### Comparing mean nearest-neighbour distance and surface energy among films with (110) faces that contain aluminium

We begin with a table of 12 films with (110) faces that contain aluminium. It shows the mean nearest-neighbour distance and surface energy of each crystal, calculated in SevenNet 0.13.0 with SevenNet-0.

| crystal | crystal structure | film | mean nearest-neighbour distance (Å) | surface energy (J/m²) |
|---|---|---|---|---|
| Al2RhRu(110) | P4/mmm | 6.4 Å | 2.5204 | 2.2 |
| TaAlO4(110) | C2/m | 3.6 Å | 1.8485 | 0.7 |
| VMn2Al(110) | Heusler | 4.1 Å | 2.4455 | 2.4 |
| AlAs(110) | zinc blende | 10.0 Å | 2.4477 | 0.6 |
| Al2CoCu(110) | P4/mmm | 4.0 Å | 2.4205 | 1.5 |
| Al(110) | fcc | 7.1 Å | 2.7620 | 0.7 |
| Al2CoPt(110) | P4/mmm | 6.4 Å | 2.5008 | 1.5 |
| VAlFeCo(110) | F-43m | 4.0 Å | 2.4104 | 2.2 |
| AlSb(110) | zinc blende | 19.8 Å | 2.6794 | 0.5 |
| Al2NiCu(110) | P4/mmm | 4.1 Å | 2.4604 | 1.2 |
| Al5CoNi4(110) | P4/mmm | 8.0 Å | 2.4314 | 1.3 |
| Sc4AlN5(110) | I4/mmm | 6.6 Å | 2.1257 | 1.0 |

Knowing the mean nearest-neighbour distance of a crystal in this table does not allow a reliable guess at its surface energy. Of the crystals in the table, VMn2Al(110) has the highest surface energy, 2.4 J/m², and AlSb(110) has the lowest, 0.5 J/m². The crystals VMn2Al(110) and Al2CoCu(110) agree closely in mean nearest-neighbour distance (2.4455 Å against 2.4205 Å) but differ markedly in surface energy (2.4 J/m² against 1.5 J/m²).